## Mean nearest-neighbour distance and surface energy of films with (001) faces

We start with a table of 9 films with (001) faces. Its columns show the mean nearest-neighbour distance and surface energy, each calculated with MACE at the MACE-MPA-0 level.

```
crystal,crystal structure,film,mean nearest-neighbour distance (Å),surface energy (J/m²)
Ta2V(001),Fmmm,19.9 Å,2.64,2.3
ScP(001),rock salt,8.0 Å,2.61,0.9
FeCoNi(001),P2/m,18.2 Å,2.46,2.3
NiGe(001),Pnma,11.5 Å,2.37,1.2
CoPtSi2(001),P2_1,14.1 Å,2.35,1.2
RuP4(001),P-1,4.7 Å,2.24,1.3
ScInO3(001),C2/m,13.1 Å,2.10,0.8
Sc2AlN3(001),Immm,4.6 Å,2.09,2.8
PaC2(001),I4/mmm,6.1 Å,1.67,1.8
```

The mean nearest-neighbour distance ranges from 1.67 Å for PaC2(001) up to 2.64 Å for Ta2V(001). Sorting the table by mean nearest-neighbour distance does not put the surface energy into any recognisable order. Two crystals can share nearly the same mean nearest-neighbour distance and still differ in surface energy: ScInO3(001) has 2.10 Å and 0.8 J/m², while Sc2AlN3(001) has 2.09 Å and 2.8 J/m².